## Calculated birefringence, minimum optical phonon frequency, refractive index and transverse speed of sound for crystals of space group R3c

The birefringence, minimum optical phonon frequency, refractive index and transverse speed of sound given here for 7 crystals of space group R3c are results of PBE calculations carried out with VASP 6.6.1.

```json
[
  {"crystal": "MgSiO3", "birefringence, extraordinary less ordinary index": 0.01, "min. optical phonon at Γ (cm⁻¹)": 270.92, "long-wavelength refractive index": 1.8, "transverse speed of sound (km/s)": 5.97},
  {"crystal": "MgTiO3", "birefringence, extraordinary less ordinary index": -0.13, "min. optical phonon at Γ (cm⁻¹)": 234.96, "long-wavelength refractive index": 2.2, "transverse speed of sound (km/s)": 4.50},
  {"crystal": "ScAlO3", "birefringence, extraordinary less ordinary index": -0.06, "min. optical phonon at Γ (cm⁻¹)": 229.61, "long-wavelength refractive index": 2.1, "transverse speed of sound (km/s)": 4.97},
  {"crystal": "AlInO3", "birefringence, extraordinary less ordinary index": -0.07, "min. optical phonon at Γ (cm⁻¹)": 140.59, "long-wavelength refractive index": 2.1, "transverse speed of sound (km/s)": 3.97},
  {"crystal": "LiTaO3", "birefringence, extraordinary less ordinary index": 0.02, "min. optical phonon at Γ (cm⁻¹)": 135.90, "long-wavelength refractive index": 2.3, "transverse speed of sound (km/s)": 3.42},
  {"crystal": "ScInO3", "birefringence, extraordinary less ordinary index": -0.07, "min. optical phonon at Γ (cm⁻¹)": 134.90, "long-wavelength refractive index": 2.2, "transverse speed of sound (km/s)": 3.53},
  {"crystal": "HfZnO3", "birefringence, extraordinary less ordinary index": -0.03, "min. optical phonon at Γ (cm⁻¹)": 62.97, "long-wavelength refractive index": 2.2, "transverse speed of sound (km/s)": 3.07}
]
```

The minimum optical phonon frequency ranges from 62.97 cm⁻¹ for HfZnO3 to 270.92 cm⁻¹ for MgSiO3. A tendency is seen for the minimum optical phonon frequency to be higher in crystals whose transverse speed of sound is higher. ScAlO3 does not follow this tendency. Compared with MgTiO3, it has the higher transverse speed of sound (4.97 km/s against 4.50 km/s), but the lower minimum optical phonon frequency (229.61 cm⁻¹ against 234.96 cm⁻¹).